Calculations with rev-vdW-DF2 in Quantum ESPRESSO 7.5 provide the electron affinity and layer spacing of 7 sheets that contain iodine, which are given in the table below.

| crystal | form | electron affinity (eV) | layer spacing (Å) |
|---|---|---|---|
| TlI | 2 layers | 3.0 | 6.505 |
| TlAuI4 | 2 layers | 5.7 | 6.518 |
| SnPbI6 | 2 layers | 5.6 | 6.653 |
| CdI2 | 2 layers | 4.2 | 6.881 |
| GeI2 | 4 layers | 4.0 | 6.907 |
| SbI3 | 2 layers | 4.2 | 6.922 |
| Ge2IN | 2 layers | 4.4 | 9.640 |

No clear connection between the layer spacing and the electron affinity can be seen among these crystals. The electron affinity ranges from 3.0 eV for TlI to 5.7 eV for TlAuI4.